Crystals of space group P4/mmm that contain silicon: density, volume per atom and formation energy

The table lists the density, volume per atom and formation energy of 11 crystals of space group P4/mmm that contain silicon, calculated with SevenNet-0 in SevenNet.

```
crystal    density (g/cm³)  volume per atom (Å³)  formation energy (eV/atom)
CoPt6Si               17.5                  14.9                     −0.2213
WMoSi4                 7.9                  13.7                     −0.4923
Co5Si3Ge2              7.6                  11.5                     −0.3139
CoRuSi2                7.6                  11.8                     −0.4887
CoWSi4                 6.9                  14.2                     −0.3532
ZnIn2SiO6              6.6                  10.6                     −1.2889
CoSiGe                 6.4                  13.9                     −0.3367
RuMoSi4                5.7                  15.0                     −0.4324
ZnGa2SiO6              5.3                  10.2                     −0.9885
VRuSi4                 4.9                  14.8                     −0.3146
ZnAl2SiO6              4.2                   9.7                     −1.2659
```

Of all entries, RuMoSi4 has the largest volume per atom, at 15.0 Å³, and ZnAl2SiO6 the smallest, at 9.7 Å³. Crystals with a higher formation energy mostly have a larger volume per atom as well. Co5Si3Ge2 goes against this: its formation energy is higher than that of RuMoSi4 (−0.3139 eV/atom against −0.4324 eV/atom), yet its volume per atom is smaller (11.5 Å³ against 15.0 Å³).